Below are the estimated Vickers hardness and entropy at 298 K of 12 crystals of two elements. All values were calculated with PBEsol, using VASP.

```
crystal             estimated Vickers hardness (GPa)  entropy at 298 K (J/(K·mol of atoms))
InSb (wurtzite)                                  3.1                                  44.73
SiSn (P-6m2)                                     5.5                                  31.59
SiSn (zinc blende)                               5.8                                  31.35
Si3Sn (P-3m1)                                    6.3                                  25.98
SiGe (Pmma)                                      8.5                                  25.76
Si5Sn (I-4m2)                                    7.6                                  23.61
InN (wurtzite)                                   8.1                                  22.99
Si7Sn (Amm2)                                     7.9                                  22.70
Si7Sn (P-43m)                                    7.8                                  22.55
Si7Sn (R3m)                                      7.1                                  22.39
BAs (wurtzite)                                  19.6                                  15.88
AlN (zinc blende)                               18.1                                  10.34
```

- In most cases, a crystal whose entropy at 298 K is higher has a lower estimated Vickers hardness.
- Compare SiGe with Si7Sn (R3m): the entropy at 298 K is 25.76 J/(K·mol of atoms) and 22.39 J/(K·mol of atoms), so SiGe has the higher entropy at 298 K. The estimated Vickers hardness of SiGe (8.5 GPa) is nevertheless higher than that of Si7Sn (R3m) (7.1 GPa).
- Of the crystals in the table, 8 contain silicon. Their mean estimated Vickers hardness is 7.1 GPa, against 12.2 GPa for the remaining ones.
- The estimated Vickers hardness ranges from 3.1 GPa for InSb to 19.6 GPa for BAs.